Computed Fermi velocity and mean nearest-neighbour distance for crystals that contain zinc

The Fermi velocity and mean nearest-neighbour distance shown here for 7 crystals that contain zinc were not measured but calculated, with r2SCAN+D3(BJ) as implemented in GPAW.

| crystal | structure | mean Fermi velocity (×10⁵ m/s) | mean nearest-neighbour distance (Å) |
|---|---|---|---|
| Zn2AgAu | Heusler | 15.0 | 2.7084 |
| ZnAg | CsCl type | 14.7 | 2.7029 |
| ZnCd | WC type | 12.7 | 2.9039 |
| Zn2Si | antifluorite | 10.1 | 2.5104 |
| ZnSiN2 | P-6m2 | 5.2 | 1.8014 |
| ZnGeN2 | P-6m2 | 3.6 | 1.8637 |
| ZnSnN2 | P-6m2 | 3.0 | 1.9730 |

On the whole, the mean nearest-neighbour distance increased with the Fermi velocity, so that crystals with a higher Fermi velocity mostly had a larger mean nearest-neighbour distance. An exception to this tendency was ZnSiN2: its Fermi velocity was higher than that of ZnSnN2 (5.2 ×10⁵ m/s against 3.0 ×10⁵ m/s), yet its mean nearest-neighbour distance was smaller (1.8014 Å against 1.9730 Å). Averaged over the 3 crystals that contain nitrogen, the Fermi velocity was 3.9 ×10⁵ m/s, compared with 13.1 ×10⁵ m/s for the remaining crystals. For the series ZnSiN2 5.2 ×10⁵ m/s, ZnGeN2 3.6 ×10⁵ m/s, ZnSnN2 3.0 ×10⁵ m/s, which differed only in one element taken from successive periods of the same group, the Fermi velocity decreased each time.